### Transverse speed of sound and lattice parameter a for a set of crystals of space group Pm-3

Calculated transverse speed of sound and lattice parameter a are given for 15 crystals of space group Pm-3. The calculations used PBEsol and were run in VASP.

```
crystal  transverse speed of sound (km/s)  a (Å)
Cr6InSi                             3.893   4.61
Cr6CdGe                             3.534   4.63
V6CoRh                              3.860   4.66
Mo6SiGe                             3.730   4.89
AlPtMo6                             3.430   4.94
IrMo7                               3.294   4.97
IrW7                                2.788   5.00
Nb6CoRh                             3.135   5.06
Ta6SiGe                             2.212   5.10
Nb6AlIr                             3.158   5.12
Ta7Ir                               2.323   5.18
Nb6IrSn                             2.866   5.18
Nb6SiPb                             2.842   5.19
Nb6SnSb                             2.728   5.25
Nb6BiSb                             2.856   5.27
```

There is a tendency for the lattice parameter a to be smaller in crystals whose transverse speed of sound is higher, with some exceptions. The tendency does not hold for Nb6BiSb compared with Ta6SiGe. With a higher transverse speed of sound (2.856 km/s, against 2.212 km/s for Ta6SiGe), Nb6BiSb has a larger lattice parameter a, 5.27 Å against 5.10 Å.